For 12 crystals of space group P-6m2 that contain selenium, we calculated the density of states near the Fermi level and density with PBE+D3(BJ) in the unnamed code, and the results are gathered in the table below.

```
crystal,DOS within 0.2 eV of the Fermi level (states/eV per atom),density (g/cm³)
TiMoSe4,0.23,6.26
MoSnTe2Se2,0.31,7.24
GaAuSeS,0.35,6.51
GaAgSeS,0.39,5.13
NbWSe4,0.46,8.01
VFeSe2S2,0.51,5.25
LaVTe2Se2,0.53,6.13
PtMoSe4,0.53,8.36
ScVTe2Se2,0.64,5.95
VGaSe2S2,0.68,5.13
YVTe2Se2,0.71,6.04
TaMoTe2Se2,0.84,8.53
```

The density of states near the Fermi level does not follow the density in any clear way across this table. The density of states near the Fermi level ranges from 0.23 states/eV per atom for TiMoSe4 up to 0.84 states/eV per atom for TaMoTe2Se2.

We should keep in mind that these results do not show whether each crystal can be made. Some are known only from calculations.